**Calculated effective hole mass and minimum direct gap of crystals of three elements**

For 13 crystals of three elements, the table gives the effective hole mass and minimum direct gap as calculated with PBEsol in Quantum ESPRESSO. The mean atomic mass requires no calculation of the crystal. It follows from the formula alone.

```
crystal   structure  mean atomic mass (u)  hole mass (mₑ)  minimum direct gap (eV)
Sc3PO7          R3m                  25.3           2.909                    4.930
WSb2O6         Aea2                  58.2           1.877                    1.206
LiTaO3         R-3c                  47.2           1.698                    3.358
CaTiO3          R3m                  27.2           1.233                    3.020
SiSnSe4          C2                  77.1           0.938                    0.950
Zn3BeO4        P3m1                  33.6           0.716                    1.259
TiAl2Ru       F-43m                  50.7           0.611                    0.482
MgZn2P2       P-3m1                  43.4           0.282                    1.266
MgGeP2        I-42d                  39.7           0.267                    1.292
AlGa3P4          Cm                  45.0           0.237                    1.723
Ga3BP4          R3m                  43.0           0.230                    0.753
Zn5Te4Se        R3m                  91.6           0.190                    0.686
Ga4As3P        Pmm2                  66.8           0.119                    0.724
```

The mean atomic mass and the minimum direct gap mostly move in opposite directions: crystals with a higher mean atomic mass usually show a smaller minimum direct gap. The tendency does not hold for LiTaO3 and Zn3BeO4. Although LiTaO3 has a higher mean atomic mass (47.2 u, compared with 33.6 u), its minimum direct gap is larger: 3.358 eV against 1.259 eV.

No crystal here exceeds Sc3PO7 in minimum direct gap, and none falls below TiAl2Ru. Averaged over the 5 crystals that contain oxygen, the minimum direct gap is 2.755 eV. Over the remaining crystals it is 0.985 eV.